We calculated elastic constant C13 and minimum optical phonon frequency for 10 crystals that contain aluminium with PET-OMat-S. UPET was used for all runs. The results are listed below.

| crystal | structure | C13 (GPa) | min. optical phonon at Γ (cm⁻¹) |
|---|---|---|---|
| Ba2AlPSe6 | P4/mmm | 32 | -310 |
| Al2Ga2Ni7 | P-6m2 | 71 | -64 |
| Al2In3P5 | I-4m2 | 51 | 58 |
| Mn3ZnAl5Cu3 | P4mm | 108 | 64 |
| AlCuAg | P3m1 | 76 | 87 |
| Sc2AlInN4 | R-3m | 88 | 109 |
| Sc3Al3Ga2Pt | P-62m | 65 | 111 |
| ScAlGa2N4 | R3m | 84 | 111 |
| Y3Al2InN6 | P31m | 98 | 115 |
| NbAl2Co | I-4m2 | 120 | 134 |

The highest minimum optical phonon frequency is found for NbAl2Co, with 134 cm⁻¹. The lowest is found for Ba2AlPSe6, with -310 cm⁻¹. Where the minimum optical phonon frequency is higher, the elastic constant C13 is mostly higher too. Compare Sc3Al3Ga2Pt with Mn3ZnAl5Cu3. The minimum optical phonon frequency is 111 cm⁻¹ for Sc3Al3Ga2Pt and 64 cm⁻¹ for Mn3ZnAl5Cu3. The elastic constant C13 is 65 GPa for Sc3Al3Ga2Pt and 108 GPa for Mn3ZnAl5Cu3, so Sc3Al3Ga2Pt has the lower elastic constant C13 despite its higher minimum optical phonon frequency.

In the table below, a phonon frequency with a minus sign is imaginary. The structure is then not stable in the form given.